The table lists the calculated effective electron mass and band gap of 6 crystals that contain aluminium, obtained with PW91 in ABINIT. The calculations use structures previously relaxed with PBE. The column of mean atomic mass comes from the formula, not from the calculations.

```
crystal          structure  mean atomic mass (u)  electron mass (mₑ)  band gap (eV)
YAlO3     cubic perovskite                 32.78                 0.5           2.88
AlInO3                 R3c                 37.96                 0.3           2.30
Al2AsP                 R3m                 39.96                 0.3           1.43
AlGaInP3              P3m1                 50.74                 0.1           0.95
AlIn3N4               Cmmm                 53.43                 0.1           0.30
AlBiO3                 R3m                 56.79                 0.3           2.54
```

A larger effective electron mass mostly goes with a larger band gap. YAlO3 has the largest band gap in the table (2.88 eV), and AlIn3N4 has the smallest band gap (0.30 eV).